### Table of band gap, effective electron mass and effective hole mass: crystals of space group P-43m

Here are the band gap, effective electron mass and effective hole mass of 11 crystals of space group P-43m. None of these values is taken from experiment: each comes from my own PBEsol calculation in FLEUR. I did not relax the structures again, as this had been done beforehand with PBE.

```
crystal   band gap (eV)  electron mass (mₑ)  hole mass (mₑ)
Al3InAs4          1.071                0.08             0.2
LiZnN             0.715                0.14             0.3
Al4P3N            0.457                0.21             0.4
Al4AsP3           1.181                0.30             0.3
Al4As3P           1.270                0.30             0.2
B4PN3             1.589                0.35             0.4
Na3LiI4           3.734                0.35             1.3
Mg4ZrN4           2.373                0.39             1.2
B4P3N             0.476                0.44             0.3
Li7AgO4           2.324                0.53             1.7
KLi7O4            3.765                0.58             3.3
```

The effective electron mass is largest for KLi7O4, with 0.58 mₑ, and smallest for Al3InAs4, with 0.08 mₑ. In most cases, the crystal with the larger effective hole mass also has the larger effective electron mass. I note an exception in LiZnN and Al4As3P: LiZnN has the larger effective hole mass (0.3 mₑ, against 0.2 mₑ for Al4As3P), while its effective electron mass of 0.14 mₑ is smaller than the 0.30 mₑ of Al4As3P. The 4 crystals that contain aluminium have a mean effective electron mass of 0.22 mₑ. For the others the mean is 0.40 mₑ.